For 6 crystals of space group Imm2 that contain iron, the table gives the volume per atom, density and net spin moment per atom as calculated with PBEsol in VASP. Mean atomic masses are obtained from the formulas alone and are not results of the calculations.

```
crystal,volume per atom (Å³),mean atomic mass (u),density (g/cm³),net moment per atom (μB)
NbFeIr2O8,10.4,55,8.8,0.057
Fe3PtB4,8.5,51,9.9,0.428
YCr5Fe7,11.9,57,8.0,0.518
FeCoNiPt,11.9,92,12.9,1.328
Fe3CoNi3,10.7,58,8.9,1.562
FeCoPd,12.3,74,10.0,1.593
```

Of all entries, FeCoPd has the largest net spin moment per atom and NbFeIr2O8 the smallest net spin moment per atom, with 1.593 μB and 0.057 μB. A higher mean atomic mass mostly goes with a larger net spin moment per atom. Against this tendency, NbFeIr2O8 has a higher mean atomic mass than Fe3PtB4 (55 u and 51 u) and still a smaller net spin moment per atom (0.057 μB and 0.428 μB). Crystals that contain cobalt (3 in the table) average 1.494 μB in net spin moment per atom, the others 0.334 μB.